Calculations with PBE+SOC in Elk give the Fermi velocity and density of states near the Fermi level of the 13 crystals of three elements listed in the table below. Before these calculations were made, the structures were relaxed with PBE, a different method. Unlike the other columns, the mean atomic mass is not calculated but follows from the formula alone.

| crystal | mean Fermi velocity (×10⁵ m/s) | DOS within 0.2 eV of the Fermi level (states/eV per atom) | mean atomic mass (u) |
|---|---|---|---|
| Li2MgCd (Heusler) | 9.7 | 0.4 | 37.6 |
| Li2MgIn (Heusler) | 9.8 | 0.3 | 38.3 |
| VNiSi (half-Heusler) | 1.3 | 1.3 | 45.9 |
| Li2MgHg (Heusler) | 9.5 | 0.3 | 59.7 |
| ZrAlCu2 (Heusler) | 7.0 | 0.3 | 61.3 |
| Li2MgPb (Heusler) | 8.0 | 0.3 | 61.3 |
| LiCrRu2 (Heusler) | 3.4 | 0.8 | 65.3 |
| ZrCdCu2 (Heusler) | 5.3 | 0.4 | 82.7 |
| LiGa2Ir (Heusler) | 7.2 | 0.4 | 84.7 |
| LiRu2W (Heusler) | 3.8 | 0.7 | 98.2 |
| ZrCu2Au (Heusler) | 4.3 | 0.6 | 103.8 |
| TaCdSe2 (P-6m2) | 4.1 | 0.6 | 112.8 |
| TaPbSe2 (P-6m2) | 4.7 | 0.4 | 136.5 |

The Fermi velocity tends to run against the density of states near the Fermi level. Crystals whose density of states near the Fermi level is higher mostly show a lower Fermi velocity, though not in every case. Li2MgCd is an exception: its density of states near the Fermi level is higher than that of ZrAlCu2 (0.4 states/eV per atom against 0.3 states/eV per atom), yet its Fermi velocity is higher, 9.7 ×10⁵ m/s against 7.0 ×10⁵ m/s.